**Computed band gaps of crystals that contain selenium**

Calculations with PBE in VASP were carried out for 9 crystals that contain selenium. The table lists the resulting band gaps. All calculations used structures previously relaxed at the PBEsol level. The mean atomic mass column was taken from the formula, not from the calculations.

| crystal | structure | mean atomic mass (u) | band gap (eV) |
|---|---|---|---|
| HgPb3Te3Se | R3m | 160.5 | 0.60 |
| HgPbSe2 | P3m1 | 141.4 | 0.39 |
| ZnHgSeS | P3m1 | 94.3 | 0.32 |
| ZnIn2Se4 | spinel | 87.3 | 0.27 |
| GaCuSe2 | I-42d | 72.8 | 0.16 |
| Cr4InAgSe8 | F-43m | 75.9 | 0.00 |
| TaVSe5 | I4mm | 89.5 | 0.00 |
| NbVSe5 | P2/m | 77.0 | 0.00 |
| YNbSeN2 | P-6m2 | 57.8 | 0.00 |

The 3 crystals that contain mercury had a mean band gap of 0.44 eV, the others one of 0.07 eV. A larger band gap mostly went together with a higher mean atomic mass. GaCuSe2 and TaVSe5 went against this trend. GaCuSe2 had the larger band gap of the two (0.16 eV against 0.00 eV), yet its mean atomic mass was lower: 72.8 u against 89.5 u.